Below you will find 10 crystals with the half-Heusler structure, each with its Fermi velocity and minimum optical phonon frequency as calculated in VASP with LDA.

| crystal | mean Fermi velocity (×10⁵ m/s) | min. optical phonon at Γ (cm⁻¹) |
|---|---|---|
| CdHgSb | 8.80 | 81 |
| CdAgSb | 9.45 | 96 |
| CuGeAs | 5.27 | 112 |
| MgInGe | 8.20 | 130 |
| PdGeAs | 7.27 | 138 |
| MgAgSb | 7.25 | 143 |
| AlCuAu | 11.76 | 166 |
| AlCuAg | 11.65 | 180 |
| MgNiSb | 7.11 | 184 |
| AlCuRh | 5.91 | 205 |

There is no clear pattern linking the minimum optical phonon frequency to the Fermi velocity in these data. The minimum optical phonon frequency is highest for AlCuRh (205 cm⁻¹) and lowest for CdHgSb (81 cm⁻¹).